### Calculated density and lattice parameter a of crystals of space group Pmm2

Calculations with PBE+rVV10L in VASP 6.6.1 were carried out for 6 crystals of space group Pmm2. The table gives the resulting density and lattice parameter a. The mean atomic mass listed in the table is not a calculated result. It follows directly from the chemical formula.

```
crystal   density (g/cm³)  mean atomic mass (u)  a (Å)
TaNb3Bi4            11.65                161.95  3.843
TaMoN2              12.06                 76.23  2.869
TaVN2               10.99                 64.98  2.788
TaNbN2              11.42                 75.47  2.895
Sn2SeS               5.54                 87.11  4.174
VWN2                11.50                 65.70  2.767
```

In most cases, a crystal with a higher mean atomic mass also has a larger lattice parameter a. The tendency does not hold for TaNb3Bi4 and Sn2SeS. Although the mean atomic mass of TaNb3Bi4 is higher (161.95 u, compared with 87.11 u), its lattice parameter a of 3.843 Å is smaller than the 4.174 Å of Sn2SeS. Of the crystals in the table, Sn2SeS has the largest lattice parameter a (4.174 Å) and VWN2 the smallest (2.767 Å).